The table lists the maximum zone-centre phonon frequency without LO shift and elastic constant C12 of 17 crystals that contain tantalum, all calculated with HSE06 in the unnamed plane-wave code.

```
crystal,structure,"max. phonon at Γ, no LO shift (cm⁻¹)",C12 (GPa)
TaAlCu2,P4/mmm,282,105
TaW2Mo3,P4/mmm,276,173
TaCu2,P6/mmm,242,102
Ta3Pd,Pm-3n,267,116
TaCrN,P4/nmm,611,264
KBaTa2O6,Fm-3m,822,102
HfTa2SiC4,P3m1,725,149
TaAl10W,P312,401,64
TaRuGe,P-6m2,277,242
TaPt2,I4/mmm,183,293
Ta2NbSiC4,P3m1,757,133
Ta6RhIr,Pm-3,284,123
TaW2Mo,Heusler,230,179
Ti2TaSi2,P4/mbm,468,97
TaNbGe,I4/mmm,260,192
Ta2Al3Ir,P6_3/mmc,543,119
Ta2VN3,R32,655,221
```

Ordering the crystals by elastic constant C12 does not bring the maximum zone-centre phonon frequency without LO shift into any recognisable order.

Calculations such as these leave open whether all of the crystals can be produced. Some exist only on paper.